## Status of the change in volume per atom, distance to the site's neighbours and gap between filled and empty levels calculations for point defects in crystals that contain nitrogen

I have now computed change in volume per atom, distance to the site's neighbours and gap between filled and empty levels for 6 point defects in crystals that contain nitrogen with rVV10, running the unnamed code, and the results are collected in the following table.

| crystal | crystal structure | defect | change in volume (%) | mean distance to neighbours (Å) | gap between filled and empty levels (eV) |
|---|---|---|---|---|---|
| AlB5N6 | Cm | Se-doped, cell of 36 atoms | 3.89 | 2.0038 | 0.838 |
| HgCN2 | P2_1/c | As-doped, cell of 32 atoms | 7.30 | 1.9050 | 1.537 |
| BN | P6_3/mmc | 12.5% Ga | 1.81 | 1.7919 | 1.954 |
| PdN2O6 | P2_1/c | Si-doped, cell of 36 atoms | 2.77 | 1.5842 | 0.223 |
| AgNO2 | Imm2 | S-doped, cell of 32 atoms | 1.17 | 1.5385 | 0.460 |
| AlB6N7 | R3 | C-doped, cell of 56 atoms | 1.03 | 1.4939 | 1.092 |

On the whole, a larger change in volume per atom is mostly found in the crystals whose distance to the site's neighbours is larger. The trend does not hold for Se-doped AlB5N6 and As-doped HgCN2. Although the distance to the site's neighbours of Se-doped AlB5N6 is larger (2.0038 Å compared with 1.9050 Å), its change in volume per atom of 3.89 % is smaller than the 7.30 % of As-doped HgCN2. Se-doped AlB5N6 comes out with the largest distance to the site's neighbours in the table, 2.0038 Å, while the smallest distance to the site's neighbours, 1.4939 Å, belongs to C-doped AlB6N7.